For 11 crystals that contain gallium, the table gives the band gaps as calculated in GPAW 26.7.0 at the r2SCAN+D3(BJ) level. Structure relaxation was done separately, with PBE, before these runs. The mean atomic mass is not a calculated result. It follows directly from the formula.

| crystal | structure | band gap (eV) | mean atomic mass (u) |
|---|---|---|---|
| GaInSbAs3 | P3m1 | 0.0 | 88.51 |
| GaInCu2O4 | P-3m1 | 0.6 | 46.95 |
| Ga2Se3 | Cc | 1.4 | 75.27 |
| AlGaIn2O6 | R3 | 2.6 | 42.23 |
| Al3Ga2InN6 | Cm | 2.5 | 34.94 |
| AlGa2InO6 | R3 | 3.0 | 37.72 |
| GaN | zinc blende | 2.1 | 41.87 |
| GaAs | zinc blende | 0.7 | 72.32 |
| Al2Ga3InN6 | P3m1 | 1.4 | 38.50 |
| Al3Ga3Sb3As2P | P31m | 0.6 | 69.68 |
| GaAlAs2 | Pmn2_1 | 1.4 | 61.64 |

- Of all entries, AlGa2InO6 has the largest band gap (3.0 eV) and GaInSbAs3 the smallest band gap (0.0 eV).
- There is a tendency for the band gap to be smaller when the mean atomic mass is higher.
- The tendency does not hold for Ga2Se3 and GaInCu2O4. Although Ga2Se3 has a higher mean atomic mass (75.27 u against 46.95 u), its band gap of 1.4 eV is larger than the 0.6 eV of GaInCu2O4.
- The mean band gap is 0.7 eV among the 4 crystals that contain arsenic and 1.9 eV among the rest.

Not all of these crystals are necessarily possible to make, and calculations of this kind cannot decide this. Some exist only on paper.